This table gives calculated maximum atomic spin moment and substitution energy for 14 iron-doped crystals. All values come from r2SCAN calculations that we run in VASP 6.6.1.

```
crystal    crystal structure                      defect  max. spin moment of an atom (μB)  substitution energy (eV)
NiF2                  rutile  Fe-doped, cell of 24 atoms                             3.695                     -0.33
CoH4Cl2O2               C2/m  Fe-doped, cell of 36 atoms                             3.629                     -0.20
CrRh3             Cu3Au type  Fe-doped, cell of 32 atoms                             3.279                      0.35
ZnBe6Ni                 R-3m  Fe-doped, cell of 32 atoms                             2.260                      0.38
MnRu2Sb              Heusler  Fe-doped, cell of 32 atoms                             3.801                      0.44
Cu2ZnSnS4                I-4  Fe-doped, cell of 32 atoms                             3.339                      0.82
CoSi2               fluorite  Fe-doped, cell of 48 atoms                             2.712                      1.09
GaIn3Te4               I-42m  Fe-doped, cell of 32 atoms                             3.560                      1.14
Zn3Hg2Se5                R3m  Fe-doped, cell of 30 atoms                             3.457                      1.16
GaInP2                    Cm  Fe-doped, cell of 32 atoms                             3.575                      1.51
GaN                 wurtzite  Fe-doped, cell of 48 atoms                             3.899                      1.62
LiPd2Sn              Heusler  Fe-doped, cell of 32 atoms                             2.547                      1.66
CrO2                P4_2/mnm  Fe-doped, cell of 24 atoms                             2.248                      2.74
Ba2HfTiO6              Fm-3m  Fe-doped, cell of 40 atoms                             3.577                      8.19
```

For this set of crystals, knowing the substitution energy tells us little about the maximum atomic spin moment. Of all the crystals here, Fe-doped Ba2HfTiO6 shows the highest substitution energy, at 8.19 eV, while Fe-doped NiF2 shows the lowest substitution energy, at -0.33 eV. Averaged over the 3 crystals that contain oxygen, the substitution energy is 3.58 eV. For the remaining crystals, the mean is 0.89 eV.